### Computed values of elastic constant C12, longitudinal speed of sound and minimum direct gap for crystals of space group R3c

For this report I calculated the elastic constant C12, longitudinal speed of sound and minimum direct gap of 10 crystals of space group R3c with PBEsol, using VASP 6.6.1, and the results are collected in the table.

| crystal | C12 (GPa) | longitudinal speed of sound (km/s) | minimum direct gap (eV) |
|---|---|---|---|
| ScAlO3 | 178.14 | 9.0 | 4.8 |
| AlGaO3 | 168.26 | 8.6 | 4.0 |
| LuGaO3 | 167.11 | 5.4 | 3.5 |
| AlInO3 | 155.29 | 7.2 | 2.4 |
| AlInS3 | 72.58 | 5.8 | 1.7 |
| AgNO3 | 35.10 | 3.1 | 1.7 |
| Au3AsS3 | 24.41 | 2.4 | 1.5 |
| MgPbO3 | 100.56 | 5.3 | 1.0 |
| LiBiO3 | 47.35 | 5.0 | 0.9 |
| AlInSe3 | 60.10 | 4.4 | 0.4 |

In general I found that a higher elastic constant C12 goes together with a higher longitudinal speed of sound, but not in every case. For LuGaO3 and AlInO3, the relation is reversed. The elastic constant C12 of LuGaO3 is higher (167.11 GPa against 155.29 GPa), but its longitudinal speed of sound is lower (5.4 km/s against 7.2 km/s). The 5 crystals that contain aluminium have a mean longitudinal speed of sound of 7.0 km/s, while the others have a mean of 4.2 km/s.